This table covers 10 crystals of space group I4/mmm. Their band gap and effective hole mass were calculated with r2SCAN using GPAW.

| crystal | band gap (eV) | hole mass (mₑ) |
|---|---|---|
| Cs2Sn2BrCl5 | 0.81 | 0.1 |
| CsAuBr3 | 0.66 | 0.2 |
| BaCu2Se2 | 0.64 | 0.4 |
| Ca2ZnAs2 | 0.54 | 0.4 |
| Sc2TeO2 | 0.36 | 0.4 |
| C | 2.63 | 0.5 |
| SrS2 | 1.90 | 0.9 |
| BaAg2S2 | 1.32 | 0.9 |
| Cs3I2Br | 4.44 | 1.4 |
| ScAlTl2F8 | 4.78 | 1.5 |

In most cases, a crystal whose effective hole mass is larger also has a larger band gap. Against the trend, Ca2ZnAs2 combines a larger effective hole mass than Cs2Sn2BrCl5 (0.4 mₑ versus 0.1 mₑ) with a smaller band gap (0.54 eV versus 0.81 eV).